Point defects in crystals that contain selenium: calculated outward shift of the neighbours, maximum shift of a host atom and maximum atomic spin moment

Calculations with GPAW at the PBE+D3(BJ) level yielded the outward shift of the neighbours, maximum shift of a host atom and maximum atomic spin moment reported below for 10 point defects in crystals that contain selenium.

| crystal | crystal structure | defect | mean outward shift of neighbours (Å) | max. shift of a host atom (Å) | max. spin moment of an atom (μB) |
|---|---|---|---|---|---|
| VMoSe2S2 | P3m1 | S-on-Se antisite (next to 3 Mo), cell of 24 atoms | 0.0 | 0.02 | 0.7 |
| VMoSeS3 | P3m1 | S vacancy (site 3 of 3), cell of 23 atoms | 0.0 | 0.03 | 0.7 |
| VMoSe3S | P3m1 | Se vacancy (site 3 of 3), cell of 23 atoms | 0.0 | 0.06 | 0.7 |
| TaVSe4 | P-6m2 | V-on-Ta antisite, −0.8% biaxial strain in the (0001) plane, cell of 24 atoms | -0.1 | 0.06 | 0.9 |
| NbVSe4 | P-6m2 | Nb vacancy, cell of 23 atoms | 0.0 | 0.07 | 0.8 |
| GaSe | R3m | Ga-on-Se antisite (site 1 of 2), cell of 52 atoms | 0.1 | 0.17 | 0.1 |
| Al2SeS | R3m | Al-on-S antisite, cell of 28 atoms | 0.4 | 0.54 | 0.1 |
| Ga2SeS | P-6m2 | Se-on-Ga antisite (next to 1 Ga and 3 S), cell of 32 atoms | 0.2 | 0.86 | 0.3 |
| Ga3InSe3S | P3m1 | Se-on-In antisite, cell of 32 atoms | 0.1 | 0.98 | 0.3 |
| Ga3In5Se5S3 | Cm | Se-on-In antisite (site 5 of 5), cell of 32 atoms | 0.1 | 1.19 | 0.2 |

In general, a larger outward shift of the neighbours goes along with a smaller maximum atomic spin moment in this set. Not all pairs follow the trend. For the Se-on-Ga antisite in Ga2SeS, the outward shift of the neighbours is larger than for the Ga-on-Se antisite in GaSe (0.2 Å against 0.1 Å), while the maximum atomic spin moment of the Se-on-Ga antisite in Ga2SeS (0.3 μB) is larger than that of the Ga-on-Se antisite in GaSe (0.1 μB). A mean maximum atomic spin moment of 0.8 μB is found for the 5 crystals that contain vanadium, against 0.2 μB for the remaining crystals.